Defect formation energy, outward shift of the neighbours and maximum shift of a host atom for tellurium vacancies in crystals that contain selenium

Calculated defect formation energy, outward shift of the neighbours and maximum shift of a host atom of 7 tellurium vacancies in crystals that contain selenium are given below. Method: PBEsol. Program: unnamed code.

| crystal | crystal structure | defect | defect formation energy (eV) | mean outward shift of neighbours (Å) | max. shift of a host atom (Å) |
|---|---|---|---|---|---|
| Te11Se | C2 | Te vacancy (site 4 of 6), cell of 35 atoms | 1.03 | −0.1 | 0.2 |
| Sb4Te3Se3 | C2/m | Te vacancy (6-fold site), cell of 29 atoms | 1.69 | −0.2 | 0.3 |
| HfTeSe | – | Te vacancy, sheet, cell of 47 atoms | 2.21 | 0.3 | 0.4 |
| GeSnBi4Te4Se4 | – | Te vacancy (site 4 of 4), sheet, cell of 27 atoms | 1.77 | −0.2 | 0.4 |
| Cd3TeSe2 | Cmc2_1 | Te vacancy, cell of 35 atoms | 2.59 | −0.4 | 1.1 |
| Cd3Te2Se | C2 | Te vacancy, cell of 23 atoms | 2.18 | −0.2 | 1.2 |
| Zn2BeTeSe2 | P3m1 | Te vacancy, cell of 23 atoms | 3.72 | −0.1 | 1.4 |

Maximum shift of a host atom and defect formation energy tend to rise together: where maximum shift of a host atom is larger, defect formation energy is mostly higher. Against the tendency: maximum shift of a host atom 1.2 Å for the Te vacancy in Cd3Te2Se and 0.4 Å for the Te vacancy in HfTeSe, defect formation energy 2.18 eV and 2.21 eV. The defect formation energy of the Te vacancy in Cd3Te2Se is thus lower despite its larger maximum shift of a host atom. Of the crystals listed, the Te vacancy in Zn2BeTeSe2 has the highest defect formation energy and the Te vacancy in Te11Se the lowest.

Neutral defects only. The reference for exchanged atoms is the pure elements.